### Calculated formation energy and lattice parameter a for crystals of space group P4mm that contain nickel

The following formation energy and lattice parameter a of 9 crystals of space group P4mm that contain nickel were calculated with SIESTA at the WC level.

| crystal | formation energy (eV/atom) | a (Å) |
|---|---|---|
| Al3FeNi3Ag | −0.3658 | 2.8666 |
| TiAlNiCu | −0.3768 | 2.8734 |
| Al3GaFeNi3 | −0.4992 | 2.8743 |
| ZnAl3FeNi3 | −0.4814 | 2.8781 |
| AlNiCuRu | −0.1815 | 2.9237 |
| Ti2Al2Ni2CuRu | −0.5202 | 2.9797 |
| TiAlNiRu | −0.6831 | 3.0425 |
| Ni2Pd2SiGe | −0.5671 | 3.5517 |
| Ni2Pt2SiGe | −0.5098 | 3.5884 |

Where the formation energy is higher, the lattice parameter a is mostly smaller. The tendency does not hold for AlNiCuRu and TiAlNiCu. With a higher formation energy (−0.1815 eV/atom against −0.3768 eV/atom), AlNiCuRu still has a larger lattice parameter a (2.9237 Å against 2.8734 Å). Ni2Pt2SiGe has the largest lattice parameter a in the table (3.5884 Å), and Al3FeNi3Ag has the smallest lattice parameter a (2.8666 Å).